Results for crystals of three elements: Fermi velocities

For 8 crystals of three elements, the table gives the Fermi velocities as calculated with PBEsol in SIESTA 5.4.2. Only the mean atomic mass comes from the formula. It is not an outcome of the calculations.

```
crystal,mean Fermi velocity (×10⁵ m/s),mean atomic mass (u)
HgSnPb2 (Cm),10.68,183.42
Ni2AuSn (F-43m),5.78,108.27
In2SbAs (C222),10.05,106.58
TaGaCu2 (Heusler),3.94,94.44
VWC2 (P-6m2),4.78,64.70
AlGaNi2 (Heusler),7.11,53.52
CoNiSi2 (P4/mmm),4.10,43.45
Na2AgN (P4/mmm),2.31,41.96
```

The highest Fermi velocity in the table belongs to HgSnPb2, the lowest Fermi velocity to Na2AgN. In most cases, where the Fermi velocity is higher, the mean atomic mass is higher too. Compare AlGaNi2 and TaGaCu2: the first has the higher Fermi velocity, 7.11 ×10⁵ m/s against 3.94 ×10⁵ m/s, but its mean atomic mass is lower, 53.52 u against 94.44 u.